# Computed mean nearest-neighbour distance and formation energy for crystals of space group P-3m1

Here are the mean nearest-neighbour distance and formation energy of 14 crystals of space group P-3m1, as obtained from PBE calculations with the unnamed code. The mean atomic mass follows from the formula alone and was not computed.

```
crystal       mean atomic mass (u)  mean nearest-neighbour distance (Å)  formation energy (eV/atom)
SiGeO4                        27.5                                 1.66                      -2.080
La2ScAl3O9                    36.5                                 2.02                      -3.107
ScGaCu2O4                     38.2                                 1.91                      -1.811
Ba2SrTi3O9                    43.3                                 2.16                      -3.104
Sr2MgNb2PbO9                  49.1                                 2.15                      -2.637
Fe3Co4Ni2Ge3                  61.5                                 2.47                      -0.137
Ge3TeS2                       68.3                                 2.78                      -0.139
Hf5TiN6                       85.4                                 2.25                      -1.655
Ni5CuSn6                      89.1                                 2.58                      -0.208
CuPd5Sn6                     109.0                                 2.74                      -0.421
In3Ag5                       110.5                                 2.97                       0.060
NiAuSn2                      123.3                                 2.67                      -0.228
MgPb2Te2Se                   128.8                                 3.06                      -0.592
CdPb2Te2Se                   143.5                                 3.09                      -0.418
```

- There is a tendency for the mean atomic mass to be higher where the mean nearest-neighbour distance is larger.
- Ge3TeS2 has a larger mean nearest-neighbour distance than Ni5CuSn6 (2.78 Å vs. 2.58 Å), yet the mean atomic mass of Ge3TeS2 is lower: 68.3 u vs. 89.1 u.
- SiGeO4 sits at the low end with a mean nearest-neighbour distance of 1.66 Å, and CdPb2Te2Se at the high end with 3.09 Å.

Calculations of this kind do not show whether all of these crystals can be made, and some of them exist only on paper.